**Calculated elastic constant C44, Young's modulus, mean nearest-neighbour distance and longitudinal speed of sound of crystals of three elements**

This table contains elastic constant C44, Young's modulus, mean nearest-neighbour distance and longitudinal speed of sound of 11 crystals of three elements. The values come from MACE-MPA-0 calculations run in MACE 0.3.16.

| crystal | C44 (GPa) | Young's modulus (GPa) | mean nearest-neighbour distance (Å) | longitudinal speed of sound (km/s) |
|---|---|---|---|---|
| CdAl2O4 (R3m) | 21.09 | 119 | 1.9248 | 6.4 |
| MgCdO2 (P3m1) | 23.67 | 82 | 2.0457 | 5.2 |
| Zr2CrN3 (I4/mmm) | 80.72 | 278 | 2.1469 | 7.5 |
| Ta3W3N4 (P4mm) | 72.10 | 262 | 2.1759 | 5.1 |
| SrHfO3 (P4/mbm) | 93.64 | 242 | 2.1987 | 6.2 |
| Li3InB (Pm-3m) | 7.93 | 41 | 2.3485 | 4.1 |
| Ni2SeS (R-3m) | 53.36 | 110 | 2.3852 | 5.0 |
| TiTa2Co9 (R3m) | 77.92 | 247 | 2.4985 | 5.7 |
| MnCoPd (P3m1) | 40.55 | 132 | 2.5093 | 4.6 |
| Hg3Sb2P4 (P-43m) | 8.04 | 26 | 2.6728 | 3.0 |
| ZnSnSb2 (I-42d) | 23.35 | 43 | 2.7082 | 3.5 |

Mean nearest-neighbour distance and longitudinal speed of sound tend to move in opposite directions here. Crystals with a larger mean nearest-neighbour distance mostly show a lower longitudinal speed of sound. The tendency does not hold for SrHfO3 compared with MgCdO2. With mean nearest-neighbour distance values of 2.1987 Å and 2.0457 Å, their longitudinal speeds of sound are 6.2 km/s and 5.2 km/s, so the longitudinal speed of sound of SrHfO3 is higher. A second exception is TiTa2Co9 against Ta3W3N4: the mean nearest-neighbour distance of TiTa2Co9 is larger (2.4985 Å against 2.1759 Å), yet its longitudinal speed of sound is higher (5.7 km/s against 5.1 km/s). The largest mean nearest-neighbour distance in the table belongs to ZnSnSb2 (2.7082 Å), the smallest to CdAl2O4 (1.9248 Å).